The minimum direct gaps of crystals of three elements as calculated

The table below lists the minimum direct gaps of 12 crystals of three elements, as I calculated them with AM05 in ABINIT. I had relaxed the crystal structures with PBE before these calculations. The mean atomic mass is listed for reference and follows from the formula alone.

| crystal | structure | minimum direct gap (eV) | mean atomic mass (u) |
|---|---|---|---|
| PbTiO3 | cubic perovskite | 1.7 | 60.6 |
| YAlO3 | R-3c | 5.1 | 32.8 |
| ZrHfO4 | P4/mmm | 3.3 | 55.6 |
| HfSiO4 | Cmmm | 1.8 | 45.1 |
| YAlO3 | P6_3/mmc | 3.9 | 32.8 |
| ScInN2 | P3m1 | 1.4 | 46.9 |
| GaIn2P3 | P3m1 | 0.4 | 65.4 |
| Na3ScI6 | Fm-3m | 2.2 | 87.5 |
| Pb2TeS | P3m1 | 1.2 | 143.5 |
| AlAsO4 | I-4 | 4.3 | 27.7 |
| AlHO2 | Pmn2_1 | 5.7 | 15.0 |
| Cs2PtCl6 | Fm-3m | 2.0 | 74.8 |

Where the minimum direct gap is larger, the mean atomic mass tends to be lower. The tendency does not hold for Na3ScI6 and ScInN2. The minimum direct gap of Na3ScI6 is larger (2.2 eV against 1.4 eV), but its mean atomic mass (87.5 u) is higher than that of ScInN2 (46.9 u). ZrHfO4 and HfSiO4 also go against the tendency: ZrHfO4 has the larger minimum direct gap (3.3 eV against 1.8 eV), yet its mean atomic mass is higher than that of HfSiO4 (55.6 u against 45.1 u). In this table the largest minimum direct gap belongs to AlHO2, with 5.7 eV, and the smallest minimum direct gap to GaIn2P3, with 0.4 eV.